### Table of minimum direct gap and density for crystals of space group Fm-3m

We calculate the minimum direct gap and density of 11 crystals of space group Fm-3m. We use r2SCAN+D3(BJ) and run the calculations in GPAW 26.7.0. The table below shows the results. The column of mean atomic mass needs no calculation. The formula determines it.

<table>
<tr><th>crystal</th><th>minimum direct gap (eV)</th><th>density (g/cm³)</th><th>mean atomic mass (u)</th></tr>
<tr><td>Li3P</td><td>4.1</td><td>1.696</td><td>12.9</td></tr>
<tr><td>Li3As</td><td>3.3</td><td>2.870</td><td>23.9</td></tr>
<tr><td>K2SiF6</td><td>8.8</td><td>2.913</td><td>24.5</td></tr>
<tr><td>Na3As</td><td>1.0</td><td>2.787</td><td>36.0</td></tr>
<tr><td>K2NaAsCl6</td><td>3.6</td><td>2.425</td><td>38.9</td></tr>
<tr><td>Cs2SiF6</td><td>8.2</td><td>3.947</td><td>45.3</td></tr>
<tr><td>Cs2GeF6</td><td>7.3</td><td>4.229</td><td>50.3</td></tr>
<tr><td>Cs2SnF6</td><td>6.9</td><td>4.444</td><td>55.4</td></tr>
<tr><td>Li3Bi</td><td>1.8</td><td>5.228</td><td>57.4</td></tr>
<tr><td>K3Bi</td><td>0.9</td><td>3.542</td><td>81.6</td></tr>
<tr><td>Cs3Bi</td><td>1.3</td><td>5.049</td><td>151.9</td></tr>
</table>

At the top of the density scale stands Li3Bi, with 5.228 g/cm³. At the bottom stands Li3P, with 1.696 g/cm³. As a rule, a higher density comes with a higher mean atomic mass. The rule is a tendency, not a law. K2NaAsCl6 has a density of 2.425 g/cm³ and a mean atomic mass of 38.9 u. Li3As has a higher density, 2.870 g/cm³. Its mean atomic mass, 23.9 u, is nonetheless lower. This pair goes against the trend. The atoms of K2NaAsCl6 are heavier, yet K2NaAsCl6 is the less dense crystal. They take up more room: 26.6 Å³ per atom against 13.8 Å³ for Li3As. Density is mean atomic mass over volume per atom, so the larger volume decides the matter.